We calculated the volume per atom, density and band gap of 10 crystals that contain calcium with PBE, using VASP, and collected the results in the table below.

| crystal | structure | volume per atom (Å³) | density (g/cm³) | band gap (eV) |
|---|---|---|---|---|
| CaZrGa2Pb2 | Amm2 | 25.5 | 7.4 | 0.0 |
| CaLi4ZnSn2 | R-3m | 19.9 | 3.9 | 0.0 |
| Ca2MgTeO6 | Fm-3m | 12.2 | 4.5 | 2.6 |
| Sr2CaMgC4O12 | Pm | 12.1 | 3.3 | 4.5 |
| CaLa2Ti | P-3m1 | 32.5 | 4.7 | 0.0 |
| Ba3Ca2Bi3 | P-4m2 | 42.1 | 5.5 | 0.0 |
| Cs3Rb2Ca2As3 | Imm2 | 39.4 | 3.7 | 0.2 |
| SrCaC2O6 | Pmc2_1 | 12.8 | 3.2 | 4.8 |
| Ca3PI3 | Pm-3m | 34.1 | 3.7 | 1.3 |
| CaMn2O3 | Cmmm | 12.4 | 4.4 | 0.0 |

There is a tendency for a larger band gap to come with a lower density, with some exceptions. The trend does not hold for Ca2MgTeO6 and CaLi4ZnSn2. The band gap is 2.6 eV for Ca2MgTeO6 and 0.0 eV for CaLi4ZnSn2, while the density is 4.5 g/cm³ for Ca2MgTeO6, which is higher than the 3.9 g/cm³ of CaLi4ZnSn2. On average, the band gap is 3.0 eV for the 4 crystals that contain oxygen and 0.2 eV for all others.

The band gaps from PBE are generally on the small side compared with measurements.